## Calculated density, mean nearest-neighbour distance and formation energy of crystals that contain thallium

The table below contains 10 crystals that contain thallium, together with their density, mean nearest-neighbour distance and formation energy as calculated in VASP 6.6.1 with PBEsol. The mean atomic mass is not a result of the calculations, but follows directly from the formula.

| crystal | structure | density (g/cm³) | mean nearest-neighbour distance (Å) | mean atomic mass (u) | formation energy (eV/atom) |
|---|---|---|---|---|---|
| Cs2AlTlCl6 | P4/mmm | 3.81 | 2.748 | 71 | -1.4922 |
| Tl2SnF6 | Fm-3m | 6.63 | 2.225 | 71 | -2.2036 |
| Y2TlP3 | P-6m2 | 5.81 | 2.803 | 79 | -0.7818 |
| TlCuSnN2 | P-4m2 | 7.80 | 2.283 | 83 | 0.6302 |
| YGaTl2Se4 | P2/m | 7.04 | 2.825 | 110 | -0.8318 |
| Tl2CS | R-3m | 10.09 | 2.586 | 113 | 0.9082 |
| TlSbSe2 | R-3m | 7.30 | 2.956 | 121 | -0.3373 |
| Tl8Te3SeS4 | Cmm2 | 8.23 | 2.823 | 139 | -0.1829 |
| La2ScTl9 | P-3m1 | 11.32 | 3.260 | 180 | -0.3122 |
| TlBi | P4/mmm | 11.46 | 3.406 | 207 | -0.0111 |

Of all crystals listed, TlBi has the largest mean nearest-neighbour distance (3.406 Å), while Tl2SnF6 has the smallest (2.225 Å). In most cases, the crystals with a larger mean nearest-neighbour distance are also those with a higher mean atomic mass. One exception concerns Cs2AlTlCl6 and TlCuSnN2. The mean nearest-neighbour distance is larger for Cs2AlTlCl6 (2.748 Å) than for TlCuSnN2 (2.283 Å), while the mean atomic mass of Cs2AlTlCl6, at 71 u, is lower than that of TlCuSnN2, at 83 u.

Not all of the crystals considered here are necessarily accessible, since calculations of this kind do not decide that, and some exist only on paper.